The table below lists the band gap, ionisation energy and electron affinity of 13 films with (0001) faces, all calculated with PBE0@PBE in GPAW 26.7.0. The crystal structures used here had been relaxed beforehand with PBE.

```json
[
  {"crystal": "Li3Sb(0001)", "crystal structure": "P6_3/mmc", "film": "16.7 Å", "band gap (eV)": 1.85, "ionisation energy (eV)": 3.8, "electron affinity (eV)": 1.95},
  {"crystal": "SiGe(0001)", "crystal structure": "R-3m", "film": "19.4 Å, H-capped", "band gap (eV)": 2.01, "ionisation energy (eV)": 5.2, "electron affinity (eV)": 3.18},
  {"crystal": "Ge15As2N18(0001)", "crystal structure": "–", "film": "8 Å, As at the surface", "band gap (eV)": 2.76, "ionisation energy (eV)": 6.7, "electron affinity (eV)": 3.99},
  {"crystal": "Ge15P2N18(0001)", "crystal structure": "–", "film": "8 Å, P at the surface", "band gap (eV)": 2.81, "ionisation energy (eV)": 7.0, "electron affinity (eV)": 4.16},
  {"crystal": "GaP(0001)", "crystal structure": "R-3m", "film": "6.4 Å", "band gap (eV)": 3.29, "ionisation energy (eV)": 5.7, "electron affinity (eV)": 2.40},
  {"crystal": "Si3N4(0001)", "crystal structure": "P6_3/m", "film": "4.4 Å", "band gap (eV)": 3.35, "ionisation energy (eV)": 7.1, "electron affinity (eV)": 3.79},
  {"crystal": "In2S3(0001)", "crystal structure": "R-3c", "film": "8.9 Å", "band gap (eV)": 3.37, "ionisation energy (eV)": 7.9, "electron affinity (eV)": 4.51},
  {"crystal": "YIn3O6(0001)", "crystal structure": "–", "film": "10 Å, Y at the surface", "band gap (eV)": 3.92, "ionisation energy (eV)": 5.3, "electron affinity (eV)": 1.37},
  {"crystal": "Si5Se2O8(0001)", "crystal structure": "–", "film": "9 Å, Se at the surface", "band gap (eV)": 4.30, "ionisation energy (eV)": 7.6, "electron affinity (eV)": 3.27},
  {"crystal": "ZnSnO3(0001)", "crystal structure": "R-3", "film": "9.5 Å", "band gap (eV)": 4.41, "ionisation energy (eV)": 8.7, "electron affinity (eV)": 4.29},
  {"crystal": "GeO2(0001)", "crystal structure": "P3_121", "film": "5.8 Å", "band gap (eV)": 4.55, "ionisation energy (eV)": 10.0, "electron affinity (eV)": 5.44},
  {"crystal": "Ga2O3(0001)", "crystal structure": "R-3c", "film": "6.8 Å", "band gap (eV)": 5.23, "ionisation energy (eV)": 8.8, "electron affinity (eV)": 3.54},
  {"crystal": "SiO2(0001)", "crystal structure": "P3_121", "film": "11.0 Å", "band gap (eV)": 6.32, "ionisation energy (eV)": 10.2, "electron affinity (eV)": 3.85}
]
```

Crystals with a higher ionisation energy mostly have a larger electron affinity as well. A case that runs against it is Ga2O3(0001), whose ionisation energy of 8.8 eV exceeds the 7.0 eV of Ge15P2N18(0001), while its electron affinity of 3.54 eV is smaller than the value for Ge15P2N18(0001), 4.16 eV. An almost equal ionisation energy does not guarantee a similar electron affinity. SiGe(0001) and YIn3O6(0001) have ionisation energies of 5.2 eV and 5.3 eV, yet electron affinities of 3.18 eV and 1.37 eV.